**The density of states near the Fermi level and work function of films with (11-20) faces**

For 14 films with (11-20) faces, the density of states near the Fermi level and work function were calculated with r2SCAN in the unnamed code. The values are collected in the following table. The geometries had been optimized with PBE prior to the calculations reported here.

| crystal | crystal structure | film | DOS within 0.2 eV of the Fermi level (states/eV per atom) | work function (eV) |
|---|---|---|---|---|
| RuBiO3(11-20) | R3c | 8.7 Å | 0.652 | 4.7 |
| Hf4C3N(11-20) | R-3m | 6.6 Å | 0.309 | 3.2 |
| Bi(11-20) | R-3m | 4.6 Å | 0.296 | 4.1 |
| Zn2Cu5(11-20) | R-3m | 6.6 Å | 0.371 | 4.3 |
| TaW2MoN4(11-20) | P3m1 | 5.7 Å | 0.724 | 4.3 |
| Al4CoAg(11-20) | R-3m | 8.3 Å | 0.491 | 4.5 |
| ZrHfNbN3(11-20) | P3m1 | 8.0 Å | 0.463 | 3.3 |
| Al2AsP(11-20) | R-3m | 9.1 Å | 0.279 | 4.8 |
| Si4Ge2SnC3(11-20) | R3m | 5.3 Å | 0.198 | 4.6 |
| Zr2Hf2N3(11-20) | R3m | 8.1 Å | 0.523 | 3.4 |
| Mg2Sn2As3(11-20) | R3m | 10.1 Å | 0.153 | 4.2 |
| Zr2SnC(11-20) | P6_3/mmc | 5.1 Å | 0.552 | 3.3 |
| Ti3NbAl2C2(11-20) | P3m1 | 4.6 Å | 0.679 | 3.8 |
| ZnCuS2(11-20) | P3m1 | 9.4 Å | 0.535 | 6.0 |

The work function ranges from 3.2 eV for Hf4C3N(11-20) to 6.0 eV for ZnCuS2(11-20). No clear trend connects the work function with the density of states near the Fermi level among these crystals. A mean work function of 3.3 eV is found for the 3 crystals that contain hafnium, compared with 4.4 eV for the rest.